**Table of mean nearest-neighbour distance, work function and density of states near the Fermi level for films that contain nickel**

Below are the mean nearest-neighbour distance, work function and density of states near the Fermi level of 9 films that contain nickel. None of these numbers are measured. They come from r2SCAN calculations done in VASP.

| crystal | crystal structure | film | mean nearest-neighbour distance (Å) | work function (eV) | DOS within 0.2 eV of the Fermi level (states/eV per atom) |
|---|---|---|---|---|---|
| YNi2B2C(100) | I4/mmm | 7.0 Å | 1.83 | 4.07 | 0.45 |
| YNiC2(010) | Amm2 | 6.7 Å | 1.79 | 4.29 | 0.50 |
| NiAuSn(001) | I4/mmm | 18.8 Å | 2.67 | 4.53 | 0.68 |
| InNi(110) | CsCl type | 13.2 Å | 2.66 | 4.55 | 0.53 |
| Ni3Sn(111) | Cu3Au type | 8.5 Å | 2.53 | 4.72 | 1.25 |
| NiCuSb2(10-10) | P-3m1 | 7.0 Å | 2.51 | 4.82 | 0.54 |
| NiAs2(100) | Pnnm | 11.8 Å | 2.30 | 4.84 | 0.30 |
| NiRu(110) | P4/mmm | 9.0 Å | 2.51 | 4.85 | 1.42 |
| NiPtGe2(100) | Pmn2_1 | 3.6 Å | 2.46 | 5.07 | 0.44 |

NiPtGe2(100) has the largest work function, at 5.07 eV, while YNi2B2C(100) has the smallest, at 4.07 eV. I could not see any consistent connection between the mean nearest-neighbour distances and the work functions in this set.